**Point defects in crystals that contain fluorine: maximum atomic spin moment and maximum gap near the Fermi level**

Here we give the maximum atomic spin moment and maximum gap near the Fermi level of 8 point defects in crystals that contain fluorine. The values come from LDA calculations in Quantum ESPRESSO.

| crystal | crystal structure | defect | max. spin moment of an atom (μB) | max. gap near the Fermi level (eV) |
|---|---|---|---|---|
| Sr2CaF6 | P-3m1 | Cu interstitial, cell of 37 atoms | 0.285 | 1.7 |
| CaClF | P4/nmm | Cl vacancy, +0.75% biaxial strain in the (001) plane, cell of 23 atoms | 0.026 | 4.3 |
| Li3FeF6 | P-31m | Ni-doped, cell of 30 atoms | 3.759 | 1.2 |
| CaF2 | fluorite | Ca vacancy, cell of 23 atoms | 0.183 | 7.5 |
| MgZnF4 | Cmmm | Mg vacancy, cell of 23 atoms | 0.203 | 5.2 |
| BaCaCl2F2 | P4mm | O-doped, cell of 24 atoms | 0.629 | 3.9 |
| RbMnF3 | cubic perovskite | Cr-doped, cell of 40 atoms | 4.016 | 1.3 |
| VF4 | – | Mo-doped, sheet, cell of 20 atoms | 0.740 | 2.9 |

The maximum gap near the Fermi level ranges from 1.2 eV for Ni-doped Li3FeF6 to 7.5 eV for the Ca vacancy in CaF2. As a rule, the maximum gap near the Fermi level is smaller where the maximum atomic spin moment is larger. The rule does not always hold. Compare the Ca vacancy in CaF2 and the Cl vacancy in CaClF: maximum atomic spin moment 0.183 μB and 0.026 μB, maximum gap near the Fermi level 7.5 eV and 4.3 eV. Here the crystal with the larger maximum atomic spin moment has the larger maximum gap near the Fermi level, against the trend.